We calculated the surface energy and mean nearest-neighbour distance of 12 films that contain nickel with EAM in LAMMPS 22 Jul 2025, and the table collects the results.

```
crystal          crystal structure    film  surface energy (J/m²)  mean nearest-neighbour distance (Å)
FeCoNi(11-20)                 P3m1   6.0 Å                  1.740                                2.417
AlNi(10-11)                 P6/mmm   4.8 Å                  1.795                                2.434
CoNiPt(100)                 P4/nmm   5.3 Å                  2.585                                2.448
FeNi6(100)                    C2/m  12.4 Å                  1.944                                2.474
Ni2Cu(100)                  I4/mmm   6.2 Å                  3.006                                2.489
CoNi2Pd(010)                  C2/m   6.5 Å                  1.925                                2.490
NiPd(10-10)                   R-3m   6.2 Å                  1.683                                2.493
CoNi2Cu2(110)               I4/mmm   7.0 Å                  1.759                                2.497
Ta2Ni(101)                  I4/mcm   7.5 Å                  2.283                                2.544
FeNi2Pd2Pt(100)                 C2   6.5 Å                  1.756                                2.551
ZrNi(110)                     Cmcm  12.5 Å                  2.369                                2.594
Al5Ni(001)                    P2/m   6.5 Å                  1.018                                2.620
```

Knowing the mean nearest-neighbour distance of a crystal in this table says little about its surface energy.